# Results for crystals of space group P4/mmm that contain iridium: mean nearest-neighbour distance, elastic constant C13 and elastic constant C44

The table below lists the mean nearest-neighbour distance, elastic constant C13 and elastic constant C44 of 10 crystals of space group P4/mmm that contain iridium, calculated with MACE-MPA-0 in MACE 0.3.16.

```
crystal,mean nearest-neighbour distance (Å),C13 (GPa),C44 (GPa)
Ti4Ni3Ir,2.618,153.8,56.6
Ti4Au3Ir,2.755,119.7,54.0
Ti4NiIr5,2.631,152.2,67.2
AlCu2Ir,2.562,180.3,89.0
Al2RhIr,2.598,175.0,125.4
Ti4Pd3Ir,2.719,114.8,43.8
Ti4Ag3Ir,2.750,96.0,49.5
Cu2AgIr,2.640,152.1,87.4
FeAuIr6,2.694,228.9,156.4
Ti4Cu3Ir,2.668,128.4,67.9
```

At the top of the range for mean nearest-neighbour distance is Ti4Au3Ir, with 2.755 Å. At the bottom is AlCu2Ir, with 2.562 Å. On the whole, the elastic constant C13 is lower where the mean nearest-neighbour distance is larger.

The trend does not hold everywhere. Compare FeAuIr6 and Ti4Ni3Ir, with a mean nearest-neighbour distance of 2.694 Å and 2.618 Å respectively. Although FeAuIr6 has the larger mean nearest-neighbour distance, its elastic constant C13 of 228.9 GPa is higher than the 153.8 GPa found for Ti4Ni3Ir. The mean nearest-neighbour distance increases steadily along the series Ti4Cu3Ir 2.668 Å, Ti4Ag3Ir 2.750 Å, Ti4Au3Ir 2.755 Å, in which a single element is replaced by the next one down its group.